Worked example on crystals that contain silicon: longitudinal speed of sound, Young's modulus and volume per atom

For this exercise, the longitudinal speed of sound, Young's modulus and volume per atom of 6 crystals that contain silicon were calculated with SevenNet-0, using SevenNet, and collected in the table below.

```
crystal,longitudinal speed of sound (km/s),Young's modulus (GPa),volume per atom (Å³)
Ba3SiS (Pm-3m),3.274,33.9,40.703
TiSiP2O (Cc),4.324,37.4,18.621
Co2NiRuSi8 (C2/m),5.748,42.0,13.556
NbSiC2 (P6_3mc),7.631,181.0,12.334
Mg2SiGeN4 (P2_1),8.494,212.3,11.436
Ti2SiSnO8 (Pmmm),8.487,256.7,10.616
```

Ranked by volume per atom, the crystals stood in exactly the reverse order of their ranking by Young's modulus.